Here 11 antimony-doped crystals appear with their change in volume per atom, substitution energy and distance to the site's neighbours, each computed with r2SCAN using the unnamed code.

```
crystal      crystal structure                      defect  change in volume (%)  substitution energy (eV)  mean distance to neighbours (Å)
Mg2Pb4Se3S3                 Cm  Sb-doped, cell of 24 atoms                 1.625                       2.3                             3.06
Hf5Ge3                P6_3/mcm  Sb-doped, cell of 32 atoms                 1.234                       0.7                             2.98
Ti2Sn                 P6_3/mmc  Sb-doped, cell of 36 atoms                −0.042                      −0.1                             2.92
GaAs               zinc blende  Sb-doped, cell of 32 atoms                 3.125                       2.8                             2.75
Mg2InAgS4                I-42m  Sb-doped, cell of 40 atoms                 2.065                       5.2                             2.73
ZnSiP2                   I-42d  Sb-doped, cell of 40 atoms                 2.148                       4.0                             2.68
GaP                zinc blende  Sb-doped, cell of 54 atoms                 1.387                       1.2                             2.54
Ba4Se3S5                    P1  Sb-doped, cell of 36 atoms                 1.354                       1.8                             2.54
Co2NiSi6                 P-3m1  Sb-doped, cell of 36 atoms                 2.321                       1.9                             2.42
MoSiC2                  P6_3mc  Sb-doped, cell of 32 atoms                 2.545                       3.0                             2.11
Al4Bi2O9                  Pbam  Sb-doped, cell of 30 atoms                −0.540                      −0.2                             2.11
```

In most pairs of crystals, the one with the larger change in volume per atom also has the higher substitution energy. Compare Sb-doped GaAs with Sb-doped Mg2InAgS4: Sb-doped GaAs has the larger change in volume per atom (3.125 % versus 2.065 %) but the lower substitution energy (2.8 eV versus 5.2 eV).